**Calculated volume per atom and density for crystals that contain sulfur**

Listed here are 16 crystals that contain sulfur together with their volume per atom and density, which were obtained from PBEsol calculations in VASP 6.6.1.

\begin{tabular}{lrr}
\hline
crystal & volume per atom (Å³) & density (g/cm³) \\
\hline
H7C2SN (Cc) & 9.5 & 1.2 \\
CS2 (Cmce) & 26.6 & 1.6 \\
MgS (P6\_3/mmc) & 20.9 & 2.2 \\
Li2CdSiS4 (I-42m) & 20.1 & 2.9 \\
TiS3 (P2\_1/m) & 18.1 & 3.3 \\
LiTlS2 (P-4m2) & 23.2 & 4.9 \\
FeS2 (Pnnm) & 13.0 & 5.1 \\
LaAgS2 (Cc) & 25.0 & 5.2 \\
BiS2 (rutile) & 26.9 & 5.6 \\
PdS2 (CdI2 type) & 16.4 & 5.7 \\
TlAgS2 (P-4m2) & 24.9 & 6.3 \\
BiS2 (P-1) & 23.7 & 6.4 \\
PdS (P4\_2/m) & 16.9 & 6.8 \\
W7S16 (P1) & 18.5 & 7.0 \\
WS2 (fluorite) & 16.3 & 8.4 \\
WS (CsCl type) & 13.2 & 13.5 \\
\hline
\end{tabular}

The smallest volume per atom is found for H7C2SN (9.5 Å³), the largest volume per atom for BiS2 (rutile) (26.9 Å³). Comparing the density with the volume per atom across the table reveals no systematic trend. Mean atomic mass in u, divided by volume per atom in Å³ and multiplied by 1.6605, gives the density in g/cm³. A similar density does not guarantee a similar volume per atom: FeS2 and LaAgS2 have 5.1 g/cm³ and 5.2 g/cm³, respectively, but 13.0 Å³ and 25.0 Å³.